The following table summarises maximum shift of a host atom, maximum gap near the Fermi level and outward shift of the neighbours for 9 silicon vacancies in crystals that contain carbon. The values were computed in VASP at the r2SCAN level.

```
crystal   crystal structure                                      defect  max. shift of a host atom (Å)  max. gap near the Fermi level (eV)  mean outward shift of neighbours (Å)
Si8Ge7C                  C2  Si vacancy (site 3 of 4), cell of 31 atoms                          0.479                               0.243                                 0.479
SiSnC2                P-4m2                Si vacancy, cell of 31 atoms                          0.418                               0.469                                 0.417
Hf2Si3C5               P3m1  Si vacancy (site 3 of 3), cell of 29 atoms                          0.370                               0.368                                 0.282
Si5GeC6                P3m1  Si vacancy (site 3 of 5), cell of 47 atoms                          0.325                               0.716                                 0.271
SiC                  P6_3mc  Si vacancy (site 1 of 3), cell of 47 atoms                          0.323                               0.623                                 0.266
TiSi4C5                  Cm  Si vacancy (site 4 of 4), cell of 29 atoms                          0.287                               0.443                                 0.235
Si7SnC8                  Pm  Si vacancy (site 1 of 7), cell of 31 atoms                          0.307                               1.198                                 0.232
Si6GeC5                P31m  Si vacancy (site 3 of 3), cell of 35 atoms                          1.825                               0.920                                 0.059
Si5SnC6                  Cm  Si vacancy (site 1 of 5), cell of 35 atoms                          0.600                               0.765                                -0.007
```

Values of the outward shift of the neighbours range from -0.007 Å for the Si vacancy in Si5SnC6 to 0.479 Å for the Si vacancy in Si8Ge7C. Crystals with a larger outward shift of the neighbours tend to have a smaller maximum gap near the Fermi level, though not without exceptions.

The tendency does not hold for the Si vacancy in Si5GeC6 compared with the Si vacancy in TiSi4C5. With outward shift of the neighbours values of 0.271 Å and 0.235 Å, their maximum gaps near the Fermi level are 0.716 eV and 0.443 eV, so the maximum gap near the Fermi level of the Si vacancy in Si5GeC6 is larger. For the Si vacancy in TiSi4C5 (0.235 Å) and the Si vacancy in Si7SnC8 (0.232 Å), the outward shift of the neighbours is nearly the same, whereas the maximum gap near the Fermi level is 0.443 eV for the former and 1.198 eV for the latter.